Listed below are 11 crystals of space group R-3m together with their Young's modulus, elastic constant C11, linear thermal expansion coefficient at 300 K and transverse speed of sound. Each value is the result of a PET-OMAD-S calculation performed in UPET.

| crystal | Young's modulus (GPa) | C11 (GPa) | linear thermal expansion at 300 K (×10⁻⁶/K) | transverse speed of sound (km/s) |
|---|---|---|---|---|
| LiAlO2 | 236 | 410 | 13 | 5.332 |
| AlNi | 159 | 218 | 14 | 3.233 |
| LiCoSe2 | 80 | 144 | 24 | 2.345 |
| CdPb3S4 | 62 | 85 | 21 | 1.779 |
| Sb | 62 | 83 | 11 | 1.921 |
| RbLuSe2 | 61 | 66 | 16 | 2.034 |
| NaLaS2 | 55 | 98 | −1 | 2.313 |
| AgBiS2 | 54 | 103 | 23 | 1.635 |
| AgBiTe2 | 49 | 77 | 24 | 1.467 |
| RbLaSe2 | 44 | 58 | 11 | 1.896 |
| Bi | 38 | 62 | 11 | 1.193 |

In general, the Young's modulus is higher where the transverse speed of sound is higher, with some exceptions. One departure from the trend concerns NaLaS2 and CdPb3S4. With a transverse speed of sound of 2.313 km/s, NaLaS2 lies above CdPb3S4 at 1.779 km/s, but its Young's modulus, 55 GPa, is lower than that of CdPb3S4, 62 GPa. No crystal in the table exceeds the transverse speed of sound of LiAlO2, which is 5.332 km/s, and none falls below that of Bi, which is 1.193 km/s.